## Table of band gaps for crystals of space group I4/mcm

VASP 6.6.1 calculations at the HSE06 level gave the band gaps of the 13 crystals of space group I4/mcm listed here. Before these calculations, each structure was relaxed with PBEsol. No calculation enters the mean atomic mass, which follows from the formula.

| crystal | band gap (eV) | mean atomic mass (u) |
|---|---|---|
| InTlTe2 | 0.67 | 144 |
| NaGaTe2 | 0.78 | 87 |
| SrMnO3 | 1.82 | 38 |
| AgAuF4 | 2.46 | 63 |
| TiPb3O5 | 2.61 | 83 |
| RbPb2I5 | 2.67 | 142 |
| LuScO3 | 2.89 | 54 |
| MgTiO3 | 3.65 | 24 |
| CaTiO3 | 3.82 | 27 |
| LaAlO3 | 4.99 | 43 |
| SrHfO3 | 5.71 | 63 |
| KHCl2 | 6.94 | 28 |
| KHF2 | 9.40 | 20 |

- Where the mean atomic mass is higher, the band gap is mostly smaller.
- Compare SrHfO3 and SrMnO3: the mean atomic mass is 63 u against 38 u, the band gap 5.71 eV against 1.82 eV, so SrHfO3 combines a higher mean atomic mass with a band gap that is larger.
- Likewise, RbPb2I5 has a higher mean atomic mass than AgAuF4 (142 u against 63 u), while its band gap is larger: 2.67 eV against 2.46 eV.
- The band gap ranges from 0.67 eV for InTlTe2 to 9.40 eV for KHF2.